Calculated surface energy and mean nearest-neighbour distance of films that contain ruthenium

Here you find 11 films that contain ruthenium with their surface energy and mean nearest-neighbour distance, all calculated with PET-OMat-S using UPET 0.3.1.

| crystal | crystal structure | film | surface energy (J/m²) | mean nearest-neighbour distance (Å) |
|---|---|---|---|---|
| RuTe2(010) | Pnnm | 6.4 Å | 0.83 | 2.586 |
| NiRuGe4(11-20) | R-3m | 4.1 Å | 0.88 | 2.420 |
| NiRuSi4(100) | C2/m | 12.4 Å | 1.23 | 2.345 |
| Al6NiRu(11-20) | P-6m2 | 6.3 Å | 1.25 | 2.471 |
| Ru2Sb2TeS(001) | P2_1 | 18.0 Å | 1.37 | 2.478 |
| Al4CoRu(11-20) | R-3m | 6.1 Å | 1.42 | 2.428 |
| Ru2SiGe(110) | P4/mmm | 4.2 Å | 1.53 | 2.495 |
| Co5Ru(100) | C2/m | 18.3 Å | 2.17 | 2.486 |
| TiTaRu2(110) | P4/mmm | 4.3 Å | 2.20 | 2.585 |
| V2FeRu(110) | P4/mmm | 8.3 Å | 2.34 | 2.436 |
| Co2Rh2Ru(110) | I4/mmm | 3.7 Å | 2.51 | 2.406 |

The surface energy and mean nearest-neighbour distance columns show no clear relation to each other.